Calculations with r2SCAN+rVV10 in VASP 6.6.1 were carried out for 8 crystals with the fluorite structure, and the resulting mean nearest-neighbour distance and minimum direct gap are tabulated below. Unlike the other columns, the mean atomic mass is obtained from the formula alone and was not calculated.

```
crystal,mean nearest-neighbour distance (Å),minimum direct gap (eV),mean atomic mass (u)
MgF2,2.1173,8.059,20.77
SrF2,2.4999,7.590,41.87
PbF2,2.5519,5.027,81.73
HfO2,2.1759,4.337,70.16
ZrO2,2.2005,4.263,41.07
CdF2,2.3307,4.185,50.14
TiO2,2.0756,2.166,26.62
HgF2,2.3993,1.381,79.53
```

Of the crystals listed, PbF2 has the largest mean nearest-neighbour distance (2.5519 Å), while TiO2 has the smallest mean nearest-neighbour distance (2.0756 Å). A tendency can be seen in the table: where the mean atomic mass is higher, the mean nearest-neighbour distance is usually larger too. If HfO2 is compared with SrF2, the tendency is seen to be reversed. The mean atomic mass of HfO2 (70.16 u) is higher than that of SrF2 (41.87 u), whereas its mean nearest-neighbour distance (2.1759 Å) is smaller than that of SrF2 (2.4999 Å). Along TiO2 2.0756 Å, ZrO2 2.2005 Å, HfO2 2.1759 Å, where one element moves down its group while the rest is kept fixed, the mean nearest-neighbour distance rises at some steps and falls at others.